Computed Poisson's ratio, elastic constant C11, estimated Vickers hardness and mean nearest-neighbour distance for crystals of three elements

Using SevenNet-0 in SevenNet, we calculated the Poisson's ratio, elastic constant C11, estimated Vickers hardness and mean nearest-neighbour distance of 7 crystals of three elements, and the results are listed below.

```
crystal           Poisson's ratio  C11 (GPa)  estimated Vickers hardness (GPa)  mean nearest-neighbour distance (Å)
Ge2SnN4 (R3m)              0.2977        322                              12.9                                2.004
Ga4InN5 (R3m)              0.3053        278                              11.1                                1.973
B2AsP (P-4m2)              0.3195        244                               9.0                                2.009
GaInP2 (P-4m2)             0.3128        105                               4.2                                2.447
Al2SbP (P-4m2)             0.3391        102                               3.7                                2.468
GaIn2As3 (P3m1)            0.3121         76                               3.0                                2.586
In5Sb2P3 (I-4m2)           0.3482         63                               2.2                                2.659
```

Crystals with a higher Poisson's ratio tend to have a lower estimated Vickers hardness, though there are exceptions. Counterexample: B2AsP, Poisson's ratio 0.3195, estimated Vickers hardness 9.0 GPa, against GaIn2As3, Poisson's ratio 0.3121, estimated Vickers hardness 3.0 GPa. The Poisson's ratio is higher for B2AsP, the estimated Vickers hardness higher. A mean Poisson's ratio of 0.3299 applies to the 4 crystals that contain phosphorus, against 0.3050 for all other entries. For Poisson's ratio, the extremes are In5Sb2P3 (0.3482), with the highest value, and Ge2SnN4 (0.2977), with the lowest value.